**Worked example: Fermi velocity and lattice parameter a of crystals with the fcc structure**

For this exercise we take 6 crystals with the fcc structure and tabulate their Fermi velocity and lattice parameter a, values that were calculated with RPBE using VASP.

\begin{tabular}{lrr}
\hline
crystal & mean Fermi velocity (×10⁵ m/s) & a (Å) \\
\hline
Ag & 13.754 & 4.2124 \\
Au & 13.266 & 4.1948 \\
Cu & 10.797 & 3.6757 \\
Rh & 5.705 & 3.8537 \\
Pt & 3.944 & 3.9902 \\
Co & 3.655 & 3.5482 \\
\hline
\end{tabular}

The lattice parameter a ranges from 3.5482 Å for Co up to 4.2124 Å for Ag. Broadly speaking, the crystals with a larger lattice parameter a are also those with a higher Fermi velocity, though the link is a tendency rather than a rule. A case that runs against it is Pt, whose lattice parameter a of 3.9902 Å exceeds the 3.6757 Å of Cu, while its Fermi velocity of 3.944 ×10⁵ m/s is lower than the value for Cu, 10.797 ×10⁵ m/s.